# Calculated mean nearest-neighbour distance and minimum optical phonon frequency for crystals of four elements

Calculations with r2SCAN in the unnamed code were carried out for 8 crystals of four elements, and the resulting mean nearest-neighbour distance and minimum optical phonon frequency are tabulated below.

```
crystal     structure  mean nearest-neighbour distance (Å)  min. optical phonon at Γ (cm⁻¹)
ScGaSi2O7          C2                                 1.70                           150.03
ZrHf2TiO8        Immm                                 2.02                            62.02
Zr3PbO4F6       Fm-3m                                 2.19                            55.70
CaMgHf2P4      P4/mmm                                 2.67                            46.71
AlGaIn2As4        R3m                                 2.50                            39.62
Mg2ZnHgSe4       P4mm                                 2.60                           −57.57
Sr2HfSnO6        I4/m                                 2.17                           −69.00
SrAl2SnO6       I-42m                                 1.98                          −223.21
```

The minimum optical phonon frequency and the mean nearest-neighbour distance do not appear to be related in any clear way here. A minimum optical phonon frequency of 150.03 cm⁻¹ is calculated for ScGaSi2O7, the highest value in the table. The lowest, −223.21 cm⁻¹, belongs to SrAl2SnO6.

Negative entries among the phonon frequencies stand for imaginary modes, which show that the structure is unstable in this form.